## Table of defect formation energy, outward shift of the neighbours, maximum shift of a host atom and density of states near the Fermi level for point defects in crystals that contain aluminium

The table lists the defect formation energy, outward shift of the neighbours, maximum shift of a host atom and density of states near the Fermi level of 10 point defects in crystals that contain aluminium, calculated with PBEsol in VASP.

| crystal | crystal structure | defect | defect formation energy (eV) | mean outward shift of neighbours (Å) | max. shift of a host atom (Å) | DOS within 0.4 eV of the Fermi level (states/eV per atom) |
|---|---|---|---|---|---|---|
| AlRu | CsCl type | Al vacancy, cell of 31 atoms | 4.6 | -0.1 | 0.069 | 0.846 |
| Al5Ni | P2/m | Ni-on-Al antisite (next to 8 Al and 4 Ni), cell of 36 atoms | -0.2 | 0.0 | 0.220 | 0.370 |
| MnAl2Mo3 | P4mm | Mo vacancy (next to 5 Al, 1 Mn and 8 Mo), cell of 23 atoms | 2.1 | 0.0 | 0.095 | 0.727 |
| Al3CuPt | P3m1 | Cu-on-Al antisite (next to 6 Al, 3 Cu and 2 Pt), cell of 30 atoms | 0.5 | 0.0 | 0.123 | 0.207 |
| Ti2AlCu | P4/mmm | Cu-on-Al antisite, cell of 32 atoms | 0.8 | 0.0 | 0.028 | 1.052 |
| MnAlGe | P4/nmm | Al-on-Ge antisite, cell of 24 atoms | 0.2 | 0.0 | 0.046 | 0.521 |
| Al6Ga | C2/m | Ga-on-Al antisite (next to 10 Al and 2 Ga), cell of 35 atoms | 0.0 | 0.0 | 0.019 | 0.391 |
| AlGaMo6 | Pm-3 | Mo-on-Al antisite, cell of 32 atoms | 1.9 | 0.0 | 0.019 | 0.534 |
| Al2CoRu | P4/mmm | Ru-on-Co antisite, cell of 32 atoms | 0.0 | 0.0 | 0.028 | 0.570 |
| ZrHfAl4C5 | R3m | Hf-on-Al antisite (site 2 of 4), cell of 33 atoms | -0.5 | 0.1 | 0.138 | 0.116 |

In most cases, a crystal with a higher defect formation energy also has a higher density of states near the Fermi level. The tendency does not hold for the Cu-on-Al antisite in Al3CuPt and the Ru-on-Co antisite in Al2CoRu: the Cu-on-Al antisite in Al3CuPt has the higher defect formation energy, 0.5 eV against 0.0 eV, but a lower density of states near the Fermi level, 0.207 states/eV per atom against 0.570 states/eV per atom. The Cu-on-Al antisite in Ti2AlCu has the highest density of states near the Fermi level in the table, 1.052 states/eV per atom, and the Hf-on-Al antisite in ZrHfAl4C5 the lowest, 0.116 states/eV per atom.

Defect energies in this section assume neutral defects and atoms exchanged with the pure elements.